### Crystals of space group P1: effective hole mass and band gap

The following table gives the effective hole mass and band gap of 9 crystals of space group P1, as calculated with PBEsol in SIESTA 5.4.2. Structural relaxation had been carried out separately, with r2SCAN, prior to these calculations.

\begin{tabular}{lrr}
\hline
crystal & hole mass (mₑ) & band gap (eV) \\
\hline
Zn2Ge2SbAsP2 & 0.10 & 0.500 \\
Zn3Cd3Te4SeS & 0.16 & 0.362 \\
Zn2Si2SbAsP2 & 0.18 & 0.816 \\
Sc3Al2InN6 & 0.58 & 1.334 \\
Mg4Ga2Ag2Se3S5 & 1.21 & 1.887 \\
Li4AlGa3O8 & 1.23 & 3.683 \\
Cs4Te3Se3 & 1.32 & 0.689 \\
Hf3Si6Ge3N16 & 2.18 & 2.886 \\
Li4Al3GaO8 & 3.34 & 4.480 \\
\hline
\end{tabular}

On the whole, the effective hole mass increased with the band gap, so that crystals with a larger band gap mostly had a larger effective hole mass. A comparison of Sc3Al2InN6 and Cs4Te3Se3 gave a contrary result: Sc3Al2InN6 had a larger band gap (1.334 eV, against 0.689 eV for Cs4Te3Se3), but its effective hole mass was smaller (0.58 mₑ, against 1.32 mₑ). The largest band gap in the table was found for Li4Al3GaO8 (4.480 eV), the smallest for Zn3Cd3Te4SeS (0.362 eV). Calculations with PBEsol generally underestimate band gaps relative to measurement.